Computed band gap and ionisation energy of films that contain magnesium

The values in the table were obtained from HSE06 calculations in the unnamed code and cover the band gap and ionisation energy of 12 films that contain magnesium. Before these calculations, the structures were relaxed with PBE.

```
crystal	crystal structure	film	band gap (eV)	ionisation energy (eV)
Mg2ZnO3(001)	Immm	4.5 Å	1.75	4.74
MgTiO3(0001)	–	9 Å, Ti at the surface	3.62	5.16
MgSe(110)	rock salt	9.7 Å	1.61	5.34
MgO(110)	rock salt	9.0 Å	3.42	5.56
MgZn3Se2S2(11-20)	P3m1	10.0 Å	3.21	6.51
MgZn3Cd2O6(100)	C2	15.2 Å	2.22	6.60
Mg2TiSnO6(0001)	–	9 Å, Sn at the surface	3.59	6.63
ScAlMgO4(11-20)	R3m	8.2 Å	5.04	6.64
MgZn2O3(010)	Imm2	9.8 Å	3.34	7.11
MgWO4(010)	P2/c	11.5 Å	4.96	8.13
Mg2TiGeO6(0001)	–	9 Å, Ge at the surface	5.08	8.31
Mg2TiSiO6(0001)	–	9 Å, Si at the surface	5.07	8.35
```

A higher ionisation energy tended to go with a larger band gap in this set. MgZn3Cd2O6(100) did not follow this tendency. Its ionisation energy was higher than that of MgTiO3(0001) (6.60 eV against 5.16 eV), yet its band gap was smaller, at 2.22 eV against 3.62 eV. Of the crystals in the table, Mg2TiSiO6(0001) had the highest ionisation energy, at 8.35 eV, and Mg2ZnO3(001) the lowest ionisation energy, at 4.74 eV. With an ionisation energy of 6.60 eV for MgZn3Cd2O6(100) and 6.64 eV for ScAlMgO4(11-20), the two crystals were close in ionisation energy, yet their band gap came out clearly apart, at 2.22 eV and 5.04 eV.